For 6 crystals that contain iridium, the density of states near the Fermi level and volume per atom were calculated with RPBE in the unnamed plane-wave code and are given in the table.

```
crystal   structure  DOS within 0.2 eV of the Fermi level (states/eV per atom)  volume per atom (Å³)
TiAlIr2      P4/mmm                                                        0.4                 14.78
Ir4SiGe       P-6m2                                                        0.5                 14.51
Ni2AgIr3       P3m1                                                        1.3                 14.32
Ni2CuIr3       P3m1                                                        1.3                 13.47
Ni2Ir3Ru       P3m1                                                        1.4                 13.61
FeNi2Ir3       P3m1                                                        1.6                 13.09
```

A density of states near the Fermi level of 1.6 states/eV per atom is calculated for FeNi2Ir3, the highest value in the table. The lowest, 0.4 states/eV per atom, belongs to TiAlIr2. Where the density of states near the Fermi level is higher, the volume per atom is usually smaller. An exception is Ni2Ir3Ru: its density of states near the Fermi level is higher than that of Ni2CuIr3 (1.4 states/eV per atom against 1.3 states/eV per atom), yet its volume per atom is larger (13.61 Å³ against 13.47 Å³).